**Fermi velocities of crystals that contain copper**

We calculate the Fermi velocities of 8 crystals that contain copper. We use PBEsol and run the calculations in FLEUR. The table below shows the results. PBE provides the relaxed structures. The calculations here start from them. The formula fixes the mean atomic mass. The calculations do not produce it.

```
crystal,mean Fermi velocity (×10⁵ m/s),mean atomic mass (u)
CuF (zinc blende),1.126,41
Cu2Se (F-43m),3.231,69
LiCuF2 (P4/mmm),2.061,27
CuMo2 (fluorite),4.546,85
CdCuO2 (R3m),1.854,52
CeCuBi (half-Heusler),1.006,138
NiCu (I4_1/amd),1.984,61
CaCuO2 (P4/mmm),6.723,34
```

Compare the Fermi velocity with the mean atomic mass. No clear trend links them in this set. CeCuBi shows the lowest Fermi velocity, 1.006 ×10⁵ m/s. CaCuO2 shows the highest, 6.723 ×10⁵ m/s.